### Point defects in crystals that contain tantalum: distance to the site's neighbours, density of states near the Fermi level and change in volume per atom

Below are distance to the site's neighbours, density of states near the Fermi level and change in volume per atom of 15 point defects in crystals that contain tantalum. All values were calculated with PBEsol using VASP 6.6.1.

| crystal | crystal structure | defect | mean distance to neighbours (Å) | DOS within 0.4 eV of the Fermi level (states/eV per atom) | change in volume (%) |
|---|---|---|---|---|---|
| TaMo | Cmmm | 12.5% Nb | 2.800 | 0.775 | 0.98 |
| TaNbN | P31m | B-doped, cell of 27 atoms | 2.189 | 0.356 | 1.18 |
| Ti2TaSiC2 | P3m1 | 16.7% Ga | 2.719 | 0.344 | 0.62 |
| TaSi2 | P6_222 | Ga-doped, cell of 27 atoms | 2.853 | 0.298 | 0.63 |
| HfTaC2 | P4/mmm | 25% N | 2.254 | 0.287 | -1.25 |
| Ta4N5 | I4/m | As-doped, cell of 36 atoms | 2.402 | 0.277 | 3.73 |
| TiTa3C4 | P4/mmm | Mg-doped, cell of 32 atoms | 2.244 | 0.273 | 0.52 |
| KLaTa2O6 | P4/mmm | F-doped, cell of 30 atoms | 2.116 | 0.295 | 0.90 |
| TaNbSi2 | Pmm2 | 12.5% As | 2.881 | 0.453 | 1.25 |
| TaNbCN | Amm2 | Zr-doped, cell of 24 atoms | 2.242 | 0.392 | 0.94 |
| Ba2TiTaO6 | P4/mmm | 16.7% N | 2.014 | 0.002 | 1.72 |
| Ta2N | P-31m | 16.7% O | 2.162 | 0.435 | 0.25 |
| TaNbN2 | P-3m1 | 12.5% S | 2.349 | 0.326 | 5.27 |
| TaNbCo3Ru3 | P-4m2 | 16.7% Ir | 2.663 | 1.044 | 0.29 |
| Ba2ZrTaO6 | P4/mmm | Na-doped, cell of 30 atoms | 2.932 | 0.156 | -1.12 |

The change in volume per atom is largest for TaNbN2 with 12.5% S at 5.27 % and smallest for HfTaC2 with 25% N at -1.25 %. Change in volume per atom and distance to the site's neighbours look unrelated across these entries.